We computed the mean nearest-neighbour distance, band gap, surface energy and ionisation energy of 15 films that contain sulfur with PBEsol in VASP. The values are listed below.

```
crystal           crystal structure    film  mean nearest-neighbour distance (Å)  band gap (eV)  surface energy (J/m²)  ionisation energy (eV)
PdSeS(010)                   P2_1/c   5.8 Å                                 2.26          0.531                  0.406                     5.2
AlGaS3(100)                    C2/m  22.7 Å                                 2.29          0.782                  0.160                     6.1
PbS(001)                  rock salt   9.0 Å                                 2.85          0.858                  0.315                     4.4
PbSnS2(010)                    Amm2   8.2 Å                                 2.62          1.008                  0.360                     5.2
SnS2(001)                     Fd-3m   7.8 Å                                 2.51          1.022                  0.383                     6.0
Bi2Sb2Te3S3(010)                 Cm   4.1 Å                                 2.58          1.444                  0.237                     5.0
ScAgS2(11-20)                   R3m   5.5 Å                                 2.42          1.501                  0.643                     5.6
CdS(110)                zinc blende   8.3 Å                                 2.47          1.666                  0.417                     6.0
BaHfS3(11-20)                  P3m1   8.9 Å                                 2.54          1.750                  0.158                     4.3
ZnAlPS(11-20)                   R3m  17.2 Å                                 2.30          1.751                  0.752                     5.8
Ag2S(100)                      Cmcm   4.7 Å                                 2.35          2.064                  0.323                     5.6
ZnS(110)                zinc blende  15.1 Å                                 2.29          2.291                  0.527                     6.0
SiS2(110)                     I-42d   9.5 Å                                 2.08          2.398                  0.697                     6.7
NaLuS2(11-20)                  R-3m   7.7 Å                                 2.61          2.503                  0.880                     5.1
MgZnS2(11-20)                   R3m   3.9 Å                                 2.26          3.156                  0.469                     6.4
```

Looking down the table, one sees that the mean nearest-neighbour distance mostly runs opposite to the ionisation energy: crystals with a higher ionisation energy usually have a smaller mean nearest-neighbour distance. SnS2(001) is an exception to this trend: its ionisation energy is higher than that of PdSeS(010) (6.0 eV against 5.2 eV), yet its mean nearest-neighbour distance is larger (2.51 Å against 2.26 Å).

The ionisation energy is highest for SiS2(110) (6.7 eV) and lowest for BaHfS3(11-20) (4.3 eV). For the 3 crystals that contain zinc, the mean ionisation energy comes to 6.1 eV. The other crystals give a mean of 5.4 eV.